**Calculated band gap, electron affinity and ionisation energy of films that contain selenium**

Calculated values of the band gap, electron affinity and ionisation energy are reported for 9 films that contain selenium. VASP 6.6.1 was used throughout, with HSEsol as the method. Prior to these calculations, all structures were relaxed at the LDA level.

```
crystal          crystal structure                    film  band gap (eV)  electron affinity (eV)  ionisation energy (eV)
CdSe(10-10)               wurtzite                  11.1 Å            2.0                   4.176                    6.22
CdHgSeS(11-20)                 R3m                   4.2 Å            2.5                   3.678                    6.13
Cd2TeSe(11-20)                P3m1                  11.0 Å            2.1                   3.884                    5.99
Fe3Se2S4(001)                    –  8 Å, Se at the surface            1.9                   3.972                    5.84
Hg2TeSe(11-20)                P3m1                   8.8 Å            1.4                   4.248                    5.69
MgSnSeS(11-20)                 R3m                   7.8 Å            1.9                   3.204                    5.10
TlBiTeSe(11-20)                R3m                   8.7 Å            1.2                   3.674                    4.90
Sc2GeTe3Se(010)               Imm2                   8.6 Å            0.7                   3.925                    4.67
NaNbSeS(11-20)               P-6m2                   8.5 Å            0.5                   3.584                    4.05
```

Crystals with a larger band gap tend to have a higher ionisation energy as well. A deviation is observed for CdHgSeS(11-20) compared with CdSe(10-10). Its band gap is larger (2.5 eV against 2.0 eV), but its ionisation energy (6.13 eV) is lower than that of CdSe(10-10) (6.22 eV).

The ionisation energy ranges from 4.05 eV for NaNbSeS(11-20) to 6.22 eV for CdSe(10-10). A mean ionisation energy of 6.11 eV is obtained for the 3 crystals that contain cadmium, and one of 5.04 eV for the remaining crystals.